# Crystals that contain lead: minimum direct gaps

Calculated minimum direct gaps are tabulated for 8 crystals that contain lead. Calculations were done with vdW-DF-cx in VASP. A separate PBE relaxation preceded these calculations. No calculation was needed for the mean atomic mass, which follows directly from the formula. It is not shown by calculations of this kind that all these crystals can be made. Some have only been described on paper.

```
crystal	mean atomic mass (u)	minimum direct gap (eV)
KPbCO3F (P-6m2)	46.47	3.8
PbTiO3 (P4mm)	60.61	2.9
BaZr2PbO6 (Pmm2)	62.30	3.6
MgPbO2 (P4/nmm)	65.88	1.9
Zr2TiPb3O9 (Amm2)	66.39	2.9
SrAg4PbO4 (C2)	79.03	2.0
CsPbBr3 (cubic perovskite)	115.96	1.8
CsPbI3 (cubic perovskite)	144.16	1.5
```

The minimum direct gap ranges from 1.5 eV for CsPbI3 to 3.8 eV for KPbCO3F. Where the mean atomic mass is higher, the minimum direct gap is usually smaller. Against this trend, the minimum direct gap of BaZr2PbO6 (3.6 eV) is larger than that of PbTiO3 (2.9 eV), even though the mean atomic mass of BaZr2PbO6 (62.30 u) is higher than that of PbTiO3 (60.61 u).